Point defects in crystals that contain tellurium and their calculated gap between filled and empty levels and maximum atomic spin moment

For 6 point defects in crystals that contain tellurium, the gap between filled and empty levels and maximum atomic spin moment listed here were obtained from calculations with r2SCAN, carried out in the unnamed plane-wave code. Before these calculations, the structures were relaxed with a different method, rVV10.

| crystal | crystal structure | defect | gap between filled and empty levels (eV) | max. spin moment of an atom (μB) |
|---|---|---|---|---|
| Sc2Ge2Te5 | P-3m1 | H interstitial, cell of 37 atoms | 0.68 | 0.66 |
| WMo3Te8 | P-6m2 | Te vacancy (site 2 of 4), cell of 35 atoms | 0.64 | 0.53 |
| MoTeSe | P-6m2 | Br-doped, cell of 24 atoms | 0.22 | 0.46 |
| Zr4Te3Se3S2 | P3m1 | I-doped, cell of 36 atoms | 0.00 | 0.13 |
| Zr2TeSe2S | P3m1 | Ta-doped, cell of 24 atoms | 0.00 | 0.32 |
| WMo3Te7Se | P3m1 | Mo vacancy (site 1 of 3), cell of 35 atoms | 0.00 | 0.00 |

Taken as a whole, the table shows a larger gap between filled and empty levels for crystals whose maximum atomic spin moment is larger.